# Calculated maximum atomic spin moment and density of crystals that contain scandium

We calculated the maximum atomic spin moment and density of 11 crystals that contain scandium with r2SCAN in VASP 6.6.1, and the table summarizes the results. Keep in mind that the mean atomic mass is taken from the formula and is not an outcome of the calculations.

```
crystal	structure	max. spin moment of an atom (μB)	mean atomic mass (u)	density (g/cm³)
Cs2ScCoBr6	P-3m1	1.96	85	4.41
ScMn3S4	Pm-3m	4.38	42	3.99
Sc2Os2O7	Fd-3m	1.66	53	7.95
ScNi5	P6/mmm	0.48	56	7.49
ScNb2VO8	C222	1.72	34	4.46
Sc2TiInO6	R3	0.78	35	4.91
BaSc2FeO6	R-3	1.86	38	4.75
Sc2AlRuO6	R-3	0.83	31	4.91
ScMn2AlC	P4/mmm	3.74	39	4.30
ScMnS2	P4/mmm	4.28	41	3.88
Sc2TiNbAg4	Pmm2	1.27	83	7.42
```

Looking at the maximum atomic spin moment column, the largest value is 4.38 μB for ScMn3S4 and the smallest is 0.48 μB for ScNi5. Crystals with a larger maximum atomic spin moment mostly have a lower density, though this is a tendency and not a strict rule. Compare Sc2Os2O7 with Sc2TiInO6. Although Sc2Os2O7 has the larger maximum atomic spin moment (1.66 μB versus 0.78 μB), its density of 7.95 g/cm³ is higher than the 4.91 g/cm³ of Sc2TiInO6. Of the crystals in the table, 3 contain manganese. Their mean maximum atomic spin moment is 4.13 μB, while the others average 1.32 μB.